Crystals that contain molybdenum: mean nearest-neighbour distance and density from calculation

For 15 crystals that contain molybdenum, the mean nearest-neighbour distance and density were computed with PBEsol in Quantum ESPRESSO, and the results appear in the table. Unlike the other columns, the mean atomic mass required no calculation beyond the formula.

```
crystal	mean nearest-neighbour distance (Å)	mean atomic mass (u)	density (g/cm³)
CaMoO3 (cubic perovskite)	2.117	37	5.111
HfMoO5 (Pm)	1.871	51	6.569
TiAl2Mo3C2 (P3m1)	2.258	52	6.571
Mo3B2C (Amm2)	1.895	54	8.268
NbMoN2 (P-6m2)	2.174	54	8.861
Ti2TaMoSi4 (Pmm2)	2.601	61	6.852
RuMoN (P4/nmm)	2.000	70	10.050
TaWMo2C4 (P3m1)	2.186	76	11.995
W2MoGe6 (C222)	2.639	100	11.124
Hf3MoN2 (Imm2)	2.130	110	12.641
Ta2WMoCN (P2/m)	2.122	111	14.490
TaMo4 (R-3m)	2.666	113	11.621
W2Mo5 (R-3m)	2.713	121	13.060
W6Mo (C2/m)	2.725	171	18.201
TaW14Mo (I-42m)	2.580	178	18.489
```

At one end of the range was TaW14Mo, with a density of 18.489 g/cm³. At the other was CaMoO3, with 5.111 g/cm³. Crystals with a higher mean atomic mass mostly had a higher density as well.

Not every pair followed this tendency. TaMo4 had the higher mean atomic mass (113 u against 110 u for Hf3MoN2), yet its density was lower: 11.621 g/cm³ against 12.641 g/cm³. Although the atoms of TaMo4 were heavier, it was the less dense of the two. They occupied 16.14 Å³ each, compared with 14.44 Å³ in Hf3MoN2, and density is mean atomic mass over volume per atom. The 6 crystals that contain tungsten had a mean density of 14.560 g/cm³, the rest one of 8.505 g/cm³.